Below are 14 crystals of space group Cm. The density and Young's modulus shown for them are PET-MAD-S 1.6 results from UPET 0.3.1. The mean atomic mass is given by the composition. The calculations do not produce it. One caveat: these calculations say nothing about whether each crystal can be made. Some are only known on paper.

| crystal | mean atomic mass (u) | density (g/cm³) | Young's modulus (GPa) |
|---|---|---|---|
| HfTiTaVSi8 | 57 | 6.6 | 227.8 |
| Al2InBi2As | 110 | 6.0 | 66.1 |
| NaLiSi4N6 | 19 | 3.1 | 296.4 |
| Ba2SrCdSiGe4 | 88 | 5.5 | 62.5 |
| Ge9C | 67 | 5.5 | 121.5 |
| VW2Si3Ge3 | 80 | 9.6 | 352.7 |
| Li3Cd3Ag6Sn4 | 93 | 7.9 | 53.4 |
| Cd2Cu4Si2TeSe7 | 76 | 5.4 | 50.6 |
| AlGaIn4Sb3As3 | 96 | 5.4 | 63.7 |
| Si3Pb2 | 100 | 6.0 | 74.2 |
| Al2GaCd3Sb3Te3 | 101 | 5.2 | 52.7 |
| Si2Ge3Sn | 65 | 4.6 | 94.7 |
| InB2N3 | 30 | 4.6 | 199.6 |
| Zn3Hg2PbSe6 | 107 | 6.6 | 28.8 |

Now compare the Young's modulus with the mean atomic mass. Crystals whose Young's modulus is higher mostly have a lower mean atomic mass. This is a tendency, not a strict rule. Al2InBi2As and Cd2Cu4Si2TeSe7 break the pattern. The Young's modulus of Al2InBi2As is higher: 66.1 GPa against 50.6 GPa. But its mean atomic mass is higher: 110 u against 76 u.